Listed below are 9 crystals that contain phosphorus with their volume per atom, density and band gap. The values were calculated in VASP 6.6.1 at the LDA level. The mean atomic mass was taken from the formula and was not calculated.

<table>
<tr><th>crystal</th><th>structure</th><th>volume per atom (Å³)</th><th>density (g/cm³)</th><th>band gap (eV)</th><th>mean atomic mass (u)</th></tr>
<tr><td>LiCo6P4</td><td>P-6m2</td><td>10.6</td><td>6.9</td><td>0.0</td><td>44</td></tr>
<tr><td>TaWMoP3</td><td>P3m1</td><td>14.5</td><td>10.6</td><td>0.0</td><td>92</td></tr>
<tr><td>In4AsP3</td><td>Pmm2</td><td>25.4</td><td>5.1</td><td>0.3</td><td>78</td></tr>
<tr><td>ZnSnP2</td><td>Aem2</td><td>21.8</td><td>4.7</td><td>0.5</td><td>62</td></tr>
<tr><td>GaIn2P3</td><td>P3m1</td><td>23.1</td><td>4.7</td><td>0.6</td><td>65</td></tr>
<tr><td>Al3BP4</td><td>R3m</td><td>18.0</td><td>2.5</td><td>1.0</td><td>27</td></tr>
<tr><td>B2AsP</td><td>Pm</td><td>12.4</td><td>4.3</td><td>1.0</td><td>32</td></tr>
<tr><td>Ga2InP3</td><td>I-4m2</td><td>21.3</td><td>4.5</td><td>1.2</td><td>58</td></tr>
<tr><td>GaPO4</td><td>P3_121</td><td>12.3</td><td>3.7</td><td>4.7</td><td>27</td></tr>
</table>

A mean band gap of 2.2 eV was found for the 3 crystals that contain gallium, compared with 0.5 eV for the remaining ones. Where the density was higher, the band gap was usually smaller. One counterexample was Ga2InP3, whose density of 4.5 g/cm³ was higher than that of Al3BP4, at 2.5 g/cm³. Its band gap, 1.2 eV, was nevertheless larger than the 1.0 eV found for Al3BP4. Calculations with LDA usually give band gaps smaller than those measured. With LDA, volumes tend to come out slightly too small, and densities correspondingly slightly too high.